None of the values in this table are measured. The minimum direct gap and density of these 10 crystals of three elements come from PBE calculations carried out in VASP. PBE usually gives volumes slightly larger than measured, and so densities slightly too low.

| crystal | minimum direct gap (eV) | density (g/cm³) |
|---|---|---|
| In6AsP5 (R3) | 0.3 | 4.72 |
| LiTaO3 (Amm2) | 3.6 | 6.23 |
| La3ScO6 (P3m1) | 3.5 | 6.04 |
| ZrHfSe4 (Pmmn) | 0.3 | 6.73 |
| HfSnO4 (P2_1/c) | 2.4 | 7.88 |
| Cd3HgS4 (P3m1) | 0.5 | 5.25 |
| Al2Ga5N7 (R-3m) | 1.3 | 6.34 |
| LaNbO4 (P2/c) | 3.6 | 5.85 |
| LiTaO3 (R-3c) | 3.3 | 7.19 |
| ZnCd5Se6 (C2/m) | 0.2 | 6.40 |

In this table there is no clear relation between minimum direct gap and density. Among the crystals that contain oxygen, of which there are 5, the minimum direct gap averages 3.3 eV. The rest of the table averages 0.5 eV.